Calculated values of substitution energy and change in volume per atom are given below for 14 zinc-doped crystals that contain arsenic. All were obtained with PET-OMAD-S using UPET.

```
crystal       crystal structure                      defect  substitution energy (eV)  change in volume (%)
Al4InSbAs4                 Imm2  Zn-doped, cell of 30 atoms                       0.6                 -0.28
Ti4As3                    I-43d  Zn-doped, cell of 28 atoms                       1.7                 -0.18
Al4Ga3As7                   R3m  Zn-doped, cell of 42 atoms                       0.6                 -0.01
Al4Ga4Sb5As3                 Cm  Zn-doped, cell of 32 atoms                       0.3                 -0.27
Al3SbAs2                   Imm2  Zn-doped, cell of 30 atoms                       0.7                 -0.10
GaAlAs2                     R3m  Zn-doped, cell of 28 atoms                       0.6                  0.01
GaAs                zinc blende  Zn-doped, cell of 32 atoms                       0.5                 -0.12
In3SbAs2                     Cm  Zn-doped, cell of 24 atoms                       0.3                 -2.08
GaInAs2                   P-4m2  Zn-doped, cell of 32 atoms                       0.4                 -0.20
Ga3Sb2As                   P3m1  Zn-doped, cell of 24 atoms                       0.3                 -0.51
GaInAsP                     R3m  Zn-doped, cell of 28 atoms                       0.4                 -0.51
Ga2In3As5                   R3m  Zn-doped, cell of 30 atoms                       0.3                 -1.69
AlGa2As2N                  Imm2  Zn-doped, cell of 30 atoms                       0.6                 -0.19
Ga4AsP3                   P-4m2  Zn-doped, cell of 32 atoms                       0.6                 -0.17
```

Where the change in volume per atom is larger, the substitution energy is, as a rule, higher too. An exception is formed by Zn-doped Al4Ga3As7 and Zn-doped Ti4As3: the change in volume per atom of Zn-doped Al4Ga3As7 (-0.01 %) is larger than that of Zn-doped Ti4As3 (-0.18 %), yet its substitution energy (0.6 eV) is lower than that of Zn-doped Ti4As3 (1.7 eV). A further exception is given by Zn-doped GaAs and Zn-doped Al4InSbAs4. The change in volume per atom of Zn-doped GaAs (-0.12 %) is larger than that of Zn-doped Al4InSbAs4 (-0.28 %), yet the substitution energy of Zn-doped GaAs (0.5 eV) is lower than that of Zn-doped Al4InSbAs4 (0.6 eV). Among the crystals listed, Zn-doped GaAlAs2 has the largest change in volume per atom, at 0.01 %, and Zn-doped In3SbAs2 the smallest, at -2.08 %. A mean change in volume per atom of -0.95 % is found for the 5 crystals that contain indium, compared with -0.17 % for the remainder. All defects are neutral. Their energies are given for atoms exchanged with the pure elements.